This table gives calculated values of density of states near the Fermi level and Fermi velocity for 11 crystals of space group Immm. The calculations were done with PBEsol in GPAW. Note for beginners: the structures were not relaxed with the same method. That step was done beforehand with PBE. Bear in mind that the mean atomic mass needs no calculation of this kind, since it comes straight from the formula.

```
crystal	DOS within 0.2 eV of the Fermi level (states/eV per atom)	mean Fermi velocity (×10⁵ m/s)	mean atomic mass (u)
Al2Cu	0.4	10.6	39
ZrTaGe2	0.5	5.9	104
ZrNbGe2	0.5	5.7	82
ZrWGe2	0.5	5.8	105
InNi2Sb	0.6	4.8	88
ZrNiGe2	0.6	4.1	74
InNi2Bi	0.7	5.2	110
VPt2	0.7	4.5	147
VNi2	0.9	3.3	56
Pt2Os	1.4	3.4	193
Pt2Ru	1.6	3.3	164
```

As a rule, crystals with a higher density of states near the Fermi level have a lower Fermi velocity, though there are exceptions. Not every pair follows this. The Fermi velocity of InNi2Bi (5.2 ×10⁵ m/s) is higher than that of ZrNiGe2 (4.1 ×10⁵ m/s), even though InNi2Bi has a higher density of states near the Fermi level, 0.7 states/eV per atom against 0.6 states/eV per atom. The mean density of states near the Fermi level is 1.2 states/eV per atom for the 3 crystals that contain platinum, and 0.6 states/eV per atom for those that do not.